The energy above the bulk and band gap of sheets that contain antimony

What follows is a table of 8 sheets that contain antimony with their energy above the bulk and band gap, each value calculated with r2SCAN+D4 in VASP.

```
crystal	form	energy above the bulk (J/m²)	band gap (eV)
Sb2TeSe2	3 layers	0.27	0.683
Sb2TeSeS	2 layers	0.33	0.374
Sb2S3	3 layers	0.25	0.679
AlSb	single layer	0.35	0.000
InSbSe3	single layer	0.25	0.997
Bi2Sb2Te3Se3	single layer	0.25	0.902
Sb2Se3	3 layers	0.26	0.416
BiSbTe3	3 layers	0.26	0.624
```

The energy above the bulk tends to move opposite to the band gap, in the sense that crystals whose band gap is larger mostly have a lower energy above the bulk. Not every pair fits, though. Sb2TeSe2 has a band gap of 0.683 eV and Sb2Se3 one of 0.416 eV, so Sb2TeSe2 is the one with the larger band gap, and still its energy above the bulk of 0.27 J/m² is higher than the 0.26 J/m² of Sb2Se3. No crystal in the table has a band gap above that of InSbSe3, which is 0.997 eV, or below that of AlSb, which is 0.000 eV.